# A comparison of density of states near the Fermi level and volume per atom across crystals that contain cadmium

This table summarizes calculated values of density of states near the Fermi level and volume per atom for 11 crystals that contain cadmium. Each value comes from PBEsol, as implemented in VASP.

| crystal | structure | DOS within 0.2 eV of the Fermi level (states/eV per atom) | volume per atom (Å³) |
|---|---|---|---|
| ZnCdW2O6 | R3 | 0.448 | 11.69 |
| Li2CdSi2Sn | R3m | 0.171 | 19.74 |
| CdSnAsN | R3m | 0.463 | 20.97 |
| CdHg2 | P6/mmm | 0.318 | 22.97 |
| Cd2TeSe | R-3m | 0.317 | 24.68 |
| LuCdSn | half-Heusler | 0.616 | 25.65 |
| Ba2CdTeS6 | I4/m | 0.172 | 25.66 |
| Cd2Pb2TeSe2S | P4/mmm | 0.184 | 26.13 |
| Cd3SbAs | Cmme | 0.272 | 27.43 |
| CaCd | R-3m | 0.852 | 29.92 |
| CdAu2GeTe4 | Amm2 | 0.412 | 31.02 |

Knowing the volume per atom of a crystal in this set says little about its density of states near the Fermi level. The highest density of states near the Fermi level in the table belongs to CaCd (0.852 states/eV per atom), and the lowest to Li2CdSi2Sn (0.171 states/eV per atom).